In this section we look at 9 crystals of space group Cc, whose band gap and formation energy were calculated with r2SCAN in GPAW and are given in the table below.

```
crystal    band gap (eV)  formation energy (eV/atom)
SiGeSnTe6          0.526                      -0.032
AlIn3As4           0.610                      -0.448
AlGaInSb3          0.783                      -0.253
SiGeSnSe6          1.559                      -0.363
GaInS3             1.804                      -0.782
SiGeSnS6           2.136                      -0.509
AlInS3             2.174                      -1.004
SiGeSnO6           3.480                      -2.133
ZrSiN2O            3.803                      -1.969
```

In most cases, a crystal with a higher formation energy has a smaller band gap, though this should be read as a tendency rather than a strict rule. Looking closely, AlGaInSb3 and AlIn3As4 do not fit the pattern. The formation energy is -0.253 eV/atom for AlGaInSb3 and -0.448 eV/atom for AlIn3As4, while the band gap is 0.783 eV for AlGaInSb3 and 0.610 eV for AlIn3As4, so the band gap of AlGaInSb3 is larger.